**Crystals of space group P4/nmm, volume per atom, Young's modulus and elastic constant C12 from calculation**

Table contents: volume per atom, Young's modulus and elastic constant C12 of 8 crystals of space group P4/nmm, from MACE-MPA-0+D3(BJ) calculations performed with MACE.

\begin{tabular}{lrrr}
\hline
crystal & volume per atom (Å³) & Young's modulus (GPa) & C12 (GPa) \\
\hline
ZrSiS & 16.3 & 274 & 124.4 \\
ZrSiSe & 17.8 & 238 & 94.7 \\
ZrSiTe & 20.4 & 184 & 77.8 \\
LuBiS2O & 20.6 & 62 & 68.6 \\
Na2GaH4ClO4 & 12.1 & 35 & 20.1 \\
YIO & 23.9 & 47 & 18.8 \\
ZnSe & 22.7 & 39 & 15.8 \\
NaLiTe & 23.4 & 38 & 5.2 \\
\hline
\end{tabular}

The data show a general trend of Young's modulus rising with elastic constant C12. For Na2GaH4ClO4 and ZnSe the trend does not hold: Na2GaH4ClO4 has the higher elastic constant C12 (20.1 GPa, 15.8 GPa for ZnSe), and its Young's modulus of 35 GPa is lower than the 39 GPa of ZnSe. Along the series ZrSiS 124.4 GPa, ZrSiSe 94.7 GPa, ZrSiTe 77.8 GPa, the elastic constant C12 decreases at each step down the group.